Each row gives the calculated minimum direct gap, effective hole mass and effective electron mass for one of 13 crystals of three elements. The calculations used r2SCAN+rVV10, run in VASP. The structures used here are those obtained by relaxation with PBE+D3(BJ).

```
crystal            minimum direct gap (eV)  hole mass (mₑ)  electron mass (mₑ)
Sb2Te2S (R3m)                         0.52            0.12                0.11
In4Se3S (Cm)                          0.79            0.22                0.12
Ga8TeSe7 (P3m1)                       0.93            0.29                0.13
Bi2TeSe2 (R-3m)                       0.78            0.15                0.14
MgSn5O6 (Cm)                          1.45            0.82                0.30
AgIO4 (I-42m)                         1.00            1.92                0.37
ZrPtS4 (C2/m)                         0.90            0.85                0.39
ZrSn4Se10 (P-3m1)                     1.04            0.50                0.40
Al2SeS (P-6m2)                        2.68            0.53                0.50
MoSeS (P6_3mc)                        1.70            0.74                0.53
Mo2Se3S (P-3m1)                       1.54            0.90                0.58
TaReS4 (Pm)                           1.49            0.73                0.65
BiSbBr6 (R3)                          2.64            5.19                0.67
```

The largest effective hole mass in the table belongs to BiSbBr6 (5.19 mₑ), the smallest to Sb2Te2S (0.12 mₑ). Where the effective hole mass is larger, the effective electron mass is mostly larger too. The trend does not hold for AgIO4 against TaReS4. Although AgIO4 has a larger effective hole mass, 1.92 mₑ compared with 0.73 mₑ, its effective electron mass of 0.37 mₑ is smaller than the 0.65 mₑ of TaReS4.